**Selected crystals of space group P2/m that contain nitrogen: calculated longitudinal speed of sound, lattice parameter b, lattice parameter a and band gap**

This table contains calculated longitudinal speed of sound, lattice parameter b, lattice parameter a and band gap for 9 crystals of space group P2/m that contain nitrogen. Method: PBE. Code: VASP 6.6.1.

```
crystal    longitudinal speed of sound (km/s)   b (Å)  a (Å)  band gap (eV)
HfWMo2N4                                 7.02  2.9256   4.99           0.00
Sc2AlGaN4                                8.71  3.0992   5.28           1.12
Sc2AlInN4                                8.15  3.1879   5.40           1.43
YScAlInN4                                7.38  3.2664   5.48           1.51
ScAlIn2N4                                7.15  3.2037   5.53           0.75
YSc2AlN4                                 8.75  3.2078   5.56           0.31
Y2ScAlN4                                 7.87  3.2675   5.68           0.31
YSc2InN4                                 7.61  3.3096   5.69           0.81
LaSc2AlN4                                7.43  3.2244   5.79           0.37
```

The band gap ranges from 0.00 eV for HfWMo2N4 to 1.51 eV for YScAlInN4. Within this set, the longitudinal speed of sound gives no useful indication of the band gap.

For the 4 members that contain indium, the mean band gap is 1.12 eV. For all other members it is 0.42 eV. Pair with matching longitudinal speed of sound but differing band gap: YScAlInN4 (7.38 km/s, 1.51 eV) and LaSc2AlN4 (7.43 km/s, 0.37 eV).